Band gaps computed for crystals that contain potassium

For 8 crystals that contain potassium, band gaps were calculated with PBE using PySCF 2.15.1 and are tabulated below. The crystal structures had been relaxed with r2SCAN before these calculations. The formula alone gives the mean atomic mass. It is not a calculated result.

```
crystal,structure,band gap (eV),mean atomic mass (u)
K2PtSi2,P-3m1,0.00,66
CsKSn4Cl10,I422,2.94,63
KSn2Cl5,I4/mcm,2.87,57
KLiTa2O6,R3,2.96,50
KTi2BiO6,Fm-3m,1.30,44
KLiTaNbO6,R3,2.81,42
KLaTi2O6,Fm-3m,1.70,37
KScTi2O6,Fm-3m,1.11,28
```

KLiTa2O6 has the largest band gap (2.96 eV), K2PtSi2 the smallest band gap (0.00 eV). No clear link between band gap and mean atomic mass appears in these data.

The calculations leave open whether every crystal here can be made. Some exist only on paper.